Maximum gap near the Fermi level and maximum atomic spin moment of point defects in crystals that contain nitrogen: calculated values

The values in the table are the maximum gap near the Fermi level and maximum atomic spin moment of 8 point defects in crystals that contain nitrogen, each calculated with WC in GPAW. Before these calculations, the crystal structures had been relaxed with r2SCAN.

```
crystal    crystal structure                            defect  max. gap near the Fermi level (eV)  max. spin moment of an atom (μB)
AlN                 wurtzite  H interstitial, cell of 49 atoms                                 2.2                              0.18
Li3N                  P6/mmm         C-doped, cell of 32 atoms                                 0.5                              0.20
Si3N4                  I-43d         B-doped, cell of 28 atoms                                 3.6                              0.04
GaN                 wurtzite                          5.56% Cl                                 1.6                              0.00
Al2GaInN4              P-42m  N interstitial, cell of 33 atoms                                 0.7                              0.19
CaLiN                   Pnma      Ca vacancy, cell of 23 atoms                                 1.1                              0.19
SiN2                    Pa-3        Sb-doped, cell of 24 atoms                                 2.7                              0.20
Zn3MoN4               Pmn2_1         O-doped, cell of 32 atoms                                 2.0                              0.47
```

Knowing the maximum atomic spin moment of a crystal here said little about its maximum gap near the Fermi level. No crystal in the table exceeded the maximum atomic spin moment of O-doped Zn3MoN4, which came to 0.47 μB, and none fell below the 0.00 μB of GaN with 5.56% Cl.